Results for crystals of space group R3m that contain oxygen: formation energy and density of states near the Fermi level

Values of formation energy and density of states near the Fermi level for 10 crystals of space group R3m that contain oxygen are given below. They were calculated with Quantum ESPRESSO 7.5 at the PBEsol level. Mean atomic masses are given from the formula and are not calculation results.

```
crystal	formation energy (eV/atom)	mean atomic mass (u)	DOS within 0.2 eV of the Fermi level (states/eV per atom)
HgO	-0.217	108.3	0.09
Mg2Sn3O5	-1.600	48.5	0.11
Ga2CO	-0.479	41.9	0.12
Sc2Hf3C4O	-1.284	68.9	0.18
ZnInAuO4	-0.867	63.0	0.24
ScZnAuO4	-1.548	53.0	0.26
ZnGaAuO4	-1.003	56.6	0.26
ZnAlAuO4	-1.364	50.5	0.31
HfNbPb2O6	-2.315	78.2	0.41
ScGaCuO4	-2.076	34.6	0.44
```

Where the density of states near the Fermi level is higher, the formation energy is mostly lower. Compare ZnGaAuO4 with Mg2Sn3O5. The density of states near the Fermi level is 0.26 states/eV per atom for ZnGaAuO4 and 0.11 states/eV per atom for Mg2Sn3O5. The formation energy is -1.003 eV/atom for ZnGaAuO4 and -1.600 eV/atom for Mg2Sn3O5, so ZnGaAuO4 has the higher formation energy despite its higher density of states near the Fermi level. The density of states near the Fermi level drops at each step down the group in the series ZnAlAuO4 0.31 states/eV per atom, ZnGaAuO4 0.26 states/eV per atom, ZnInAuO4 0.24 states/eV per atom. Not all of these crystals are known to be makeable. The calculations do not settle this, and some exist only on paper.